Using Quantum ESPRESSO 7.5 with PBEsol, the Fermi velocity, mean nearest-neighbour distance and density of states near the Fermi level were calculated for 9 crystals of two elements, and the results are collected below.

```
crystal     structure  mean Fermi velocity (×10⁵ m/s)  mean nearest-neighbour distance (Å)  DOS within 0.2 eV of the Fermi level (states/eV per atom)
InSb        CsCl type                           11.27                                 3.23                                                        0.6
Cu2Ir          I4/mmm                            3.72                                 2.54                                                        0.9
MoSb          WC type                            5.27                                 2.71                                                        0.5
NbAl             Cmmm                            5.52                                 2.80                                                        0.5
NiRu3            Immm                            3.45                                 2.44                                                        1.1
InHg2          I4/mmm                           13.05                                 3.14                                                        0.3
Ni2Si    antifluorite                            4.41                                 2.28                                                        0.7
Ti2C             R-3m                            2.96                                 2.10                                                        0.6
CuPt        CsCl type                            2.90                                 2.57                                                        1.2
```

The largest mean nearest-neighbour distance in the table belongs to InSb (3.23 Å). The smallest belongs to Ti2C (2.10 Å). In general, the mean nearest-neighbour distance is larger where the Fermi velocity is higher, although the trend is not strict. Ni2Si and CuPt run against this tendency. The Fermi velocity of Ni2Si is higher (4.41 ×10⁵ m/s against 2.90 ×10⁵ m/s), yet its mean nearest-neighbour distance is smaller (2.28 Å against 2.57 Å).